Computed volume per atom and density of crystals that contain aluminium

The table below lists the volume per atom and density of 14 crystals that contain aluminium, calculated with PBE in VASP 6.6.1. The mean atomic mass listed was obtained from the formula of each crystal.

```
crystal              volume per atom (Å³)  mean atomic mass (u)  density (g/cm³)
Al4Co3Ru (Im-3m)                     12.1                    48              6.6
Al2Cu3 (P-6m2)                       13.4                    49              6.1
Zn2Al (cubic Laves)                  16.2                    53              5.4
AlIn2Sb3 (I-4m2)                     34.2                   104              5.0
Al2GaSb3 (P6/mmm)                    28.5                    81              4.8
Al3Pd (Cmc2_1)                       16.5                    47              4.7
CrAl5N6 (P-3m1)                       8.4                    23              4.4
Al3GaSb4 (P3m1)                      30.1                    80              4.4
NbAl2N3 (R-3m)                       12.0                    31              4.4
Al2GaN3 (I-4m2)                      11.0                    28              4.2
AlGa3P4 (I-42m)                      20.9                    45              3.6
Al4Cu (I-43m)                        18.4                    34              3.1
Al3BN2 (I-4m2)                       11.8                    20              2.8
Al2Cl2F (Immm)                       18.5                    29              2.6
```

Crystals with a higher density generally had a higher mean atomic mass as well. Al4Co3Ru and Al2GaSb3 went against this trend. Al4Co3Ru had the higher density of the two (6.6 g/cm³ against 4.8 g/cm³), yet its mean atomic mass was lower: 48 u against 81 u. The density ranking was explained by volume. Al2GaSb3 had heavier atoms than Al4Co3Ru but each occupied more space (28.5 Å³ against 12.1 Å³), and density is mean atomic mass over volume per atom. Comparing CrAl5N6 with Al4Cu gave one more exception. For CrAl5N6, the density was higher (4.4 g/cm³ as opposed to 3.1 g/cm³), whereas the mean atomic mass was lower (23 u as opposed to 34 u). Although Al4Cu had heavier atoms than CrAl5N6, it was less dense. The volume per atom explained this: 18.4 Å³ for Al4Cu and 8.4 Å³ for CrAl5N6. As density is mean atomic mass over volume per atom, the volume difference was the reason.